# Computed minimum optical phonon frequency and density of crystals of four elements

This log entry collects the minimum optical phonon frequency and density of 9 crystals of four elements, calculated at the rigid-ion Morse level in LAMMPS. For reference, the mean atomic mass is read off the formula rather than calculated.

\begin{tabular}{lrrr}
\hline
crystal & mean atomic mass (u) & min. optical phonon at Γ (cm⁻¹) & density (g/cm³) \\
\hline
CaZrAl2O6 (R32) & 28.13 & -218.2 & 4.70 \\
BaFe2SnO6 (R32) & 46.37 & -182.2 & 6.44 \\
Li2ScAlO4 (P-3m1) & 18.73 & -137.5 & 2.71 \\
Sr2ZrTiO6 (Fm-3m) & 41.03 & -74.2 & 5.18 \\
Sc2ZnSiO6 (P-6m2) & 27.94 & -66.1 & 4.16 \\
SiGeSn2O8 (Cmmm) & 38.84 & 54.1 & 6.23 \\
MgSc2GeO6 (P2\_1/c) & 28.28 & 77.2 & 4.50 \\
ZrMn2GeO6 (R3) & 36.97 & 124.6 & 5.49 \\
SiGe2SnO8 (Cmm2) & 35.00 & 132.9 & 5.97 \\
\hline
\end{tabular}

- Of all entries, SiGe2SnO8 comes out with the highest minimum optical phonon frequency (132.9 cm⁻¹) and CaZrAl2O6 with the lowest minimum optical phonon frequency (−218.2 cm⁻¹).
- No clear relation between minimum optical phonon frequency and density shows up in this table.
- Those that contain germanium, 4 in number, average a minimum optical phonon frequency of 97.2 cm⁻¹. For the other crystals the mean is −135.6 cm⁻¹.

Where the table lists a negative phonon frequency, read it as imaginary. Such a mode means that this form of the structure is not stable. These calculations do not show whether all of these crystals can be made. Some exist only on paper.